# Crystals of space group Pmm2 compared by density, volume per atom and formation energy

We calculated the density, volume per atom and formation energy for 11 crystals of space group Pmm2, using r2SCAN in the unnamed code, and collected the results in the table that follows. Unlike the other columns, the mean atomic mass follows from the formula alone.

```
crystal,density (g/cm³),mean atomic mass (u),volume per atom (Å³),formation energy (eV/atom)
ZnCd2Pt,11.661,121,17.277,-0.2146
InAu6Sb,15.486,177,19.012,-0.0183
AlPt2Mo,14.253,128,14.944,-0.5364
NbWSiGe,9.860,94,15.893,-0.0763
CdAg5Sn2,9.483,111,19.462,0.0282
Ti2TaMoSi4,6.693,61,15.040,-0.3424
AlIn5N6,6.485,57,14.619,-0.3042
Cu3Ag3Sn2,9.426,94,16.552,0.0987
Ti2VMoSi4,5.152,44,14.301,-0.3609
Ti2NbMoSi4,5.449,50,15.119,-0.3509
HfTi2Ta2NbN6,10.727,68,10.489,-1.4957
```

Looking across the table, a larger volume per atom tends to come with a higher formation energy. The tendency does not hold for every pair. InAu6Sb has the larger volume per atom (19.012 Å³ against 16.552 Å³ for Cu3Ag3Sn2), yet its formation energy of -0.0183 eV/atom is lower than that of Cu3Ag3Sn2, at 0.0987 eV/atom. We see the same kind of exception again with Ti2NbMoSi4 and AlIn5N6. Here Ti2NbMoSi4 has the larger volume per atom, 15.119 Å³ against 14.619 Å³ for AlIn5N6, so you might expect its formation energy to follow, but the formation energy of Ti2NbMoSi4 is lower, at -0.3509 eV/atom compared with -0.3042 eV/atom.